This table gives computed mean nearest-neighbour distance and density for 14 crystals of space group Cm that contain tungsten. The calculations used PBE as implemented in VASP. We list the mean atomic mass for reference. It derives from the formula, not from the calculations.

| crystal | mean nearest-neighbour distance (Å) | density (g/cm³) | mean atomic mass (u) |
|---|---|---|---|
| ZrTa2W3C6 | 2.17 | 13.391 | 89.7 |
| TaAl7CuW2 | 2.65 | 7.952 | 72.8 |
| Ta5WN3 | 2.13 | 15.678 | 125.6 |
| W3Mo5N8 | 2.17 | 11.636 | 71.5 |
| VW2Si5Ge | 2.59 | 8.507 | 70.2 |
| W4MoN5 | 2.18 | 14.457 | 90.1 |
| W3Si4Ge2 | 2.63 | 10.473 | 89.9 |
| TaW2Si5Ge | 2.64 | 9.824 | 84.6 |
| TiTa2W2 | 2.76 | 15.182 | 155.5 |
| NbW2Si5Ge | 2.64 | 8.685 | 74.8 |
| Nb3W3C5 | 2.12 | 11.430 | 80.9 |
| Al4W | 2.63 | 5.985 | 58.4 |
| Nb3W3C2N4 | 2.18 | 11.953 | 75.9 |
| W2Si3Ge | 2.62 | 10.289 | 87.4 |

- Ta5WN3 has the highest density in the table, at 15.678 g/cm³. Al4W has the lowest, at 5.985 g/cm³.
- A higher density usually goes with a higher mean atomic mass in this set.
- Compare W3Mo5N8 with TaW2Si5Ge. The density is higher for W3Mo5N8 (11.636 g/cm³ against 9.824 g/cm³). The mean atomic mass is lower for W3Mo5N8 (71.5 u against 84.6 u).
- TaW2Si5Ge is less dense than W3Mo5N8 despite its heavier atoms. The reason is the volume per atom, which is 14.3 Å³ for TaW2Si5Ge and 10.2 Å³ for W3Mo5N8. Since density is the mean atomic mass divided by this volume, the extra room outweighs the extra mass.
- The density increases monotonically in VW2Si5Ge 8.507 g/cm³, NbW2Si5Ge 8.685 g/cm³, TaW2Si5Ge 9.824 g/cm³, where one element goes down its group.

The volumes here come from PBE, which usually overestimates them slightly. As a result, densities are slightly underestimated.